Calculated values of density of states near the Fermi level and Fermi velocity for 7 elemental crystals follow. All runs used LDA in FLEUR MaX-R8.1. Geometries were relaxed with r2SCAN in a preceding step.

| crystal | structure | DOS within 0.2 eV of the Fermi level (states/eV per atom) | mean Fermi velocity (×10⁵ m/s) |
|---|---|---|---|
| Rh | bcc | 2.27 | 3.085 |
| Pt | fcc | 1.84 | 4.226 |
| Ru | fcc | 1.07 | 6.840 |
| Sb | I4_1/amd | 0.54 | 13.959 |
| In | I4_1/amd | 0.53 | 13.002 |
| Si | I4_1/amd | 0.36 | 12.524 |
| Ag | R-3m | 0.28 | 13.177 |

Sb has the highest Fermi velocity in the table (13.959 ×10⁵ m/s), and Rh has the lowest (3.085 ×10⁵ m/s). Crystals with a higher Fermi velocity mostly have a lower density of states near the Fermi level. One exception: Sb has a higher Fermi velocity than Si (13.959 ×10⁵ m/s against 12.524 ×10⁵ m/s), while its density of states near the Fermi level is higher (0.54 states/eV per atom against 0.36 states/eV per atom).